### Computed distance to the site's neighbours and change in volume per atom for point defects in crystals that contain titanium

Below are the distance to the site's neighbours and change in volume per atom of 13 point defects in crystals that contain titanium, obtained from PET-OMAD-S calculations in UPET.

| crystal | crystal structure | defect | mean distance to neighbours (Å) | change in volume (%) |
|---|---|---|---|---|
| TiMo3N2 | Imm2 | 16.7% In | 2.323 | 4.9 |
| ZrTi2N3 | Immm | Mo-doped, cell of 30 atoms | 2.183 | -1.3 |
| Ti5TaSi2C4 | P3m1 | 25% Ga | 2.935 | 0.9 |
| Ti3Al8Mo | Imm2 | Cd-doped, cell of 24 atoms | 2.827 | 1.3 |
| Ti3Nb3Al2C4 | P3m1 | 8.33% N | 2.156 | -0.5 |
| TiSi2 | Fddd | 8.33% Nb | 2.684 | 0.4 |
| TiW3C2N2 | P3m1 | Si-doped, cell of 32 atoms | 2.318 | 3.1 |
| Zr3TiN4 | P4/mmm | Cl-doped, cell of 32 atoms | 2.459 | 3.3 |
| TiTaWC3 | I4mm | Zr-doped, cell of 30 atoms | 2.238 | 0.9 |
| PbTiO3 | P4mm | Hf-doped, cell of 30 atoms | 2.034 | 1.5 |
| HfTiSi2 | Cm | 6.25% Ge | 2.650 | 0.4 |
| Ti3Au | Pm-3n | 4.17% Hf | 2.968 | 1.0 |
| TiTaCN | R3m | Bi-doped, cell of 52 atoms | 2.324 | 2.5 |

Across the table, the change in volume per atom varies without evident dependence on the distance to the site's neighbours.